## Computed density, formation energy and mean nearest-neighbour distance across crystals that contain bismuth

For 7 crystals that contain bismuth, the density, formation energy and mean nearest-neighbour distance were calculated in VASP 6.6.1 at the PBE level and are listed below. Mean atomic mass in the table comes from the chemical formula, not from the calculations.

```
crystal,structure,density (g/cm³),formation energy (eV/atom),mean nearest-neighbour distance (Å),mean atomic mass (u)
TaBiAs2O10,Pm,6.1,-1.26,1.817,50.0
KHf2BiO6,Fm-3m,8.3,-2.56,2.235,70.1
Pd2BiSb,P-6m2,10.2,-0.36,2.815,135.9
BaNaHfBiO6,P4/nmm,7.3,-2.24,2.241,64.4
Pd3Bi2S2,C2/m,8.7,-0.35,2.489,114.5
Ti4Al2BiSb,Pmm2,6.5,-0.18,2.854,72.0
In3Ag3BiSb,Pm,8.2,0.04,2.869,124.9
```

At the top of the formation energy range sits In3Ag3BiSb with 0.04 eV/atom. At the bottom is KHf2BiO6 with −2.56 eV/atom. Crystals with a higher formation energy mostly have a larger mean nearest-neighbour distance as well, though not in every case.

One exception: TaBiAs2O10 has the higher formation energy (−1.26 eV/atom against −2.56 eV/atom for KHf2BiO6), yet its mean nearest-neighbour distance (1.817 Å) is smaller than that of KHf2BiO6 (2.235 Å). For the 3 entries that contain oxygen, the mean formation energy comes to −2.02 eV/atom. For the rest it is −0.21 eV/atom.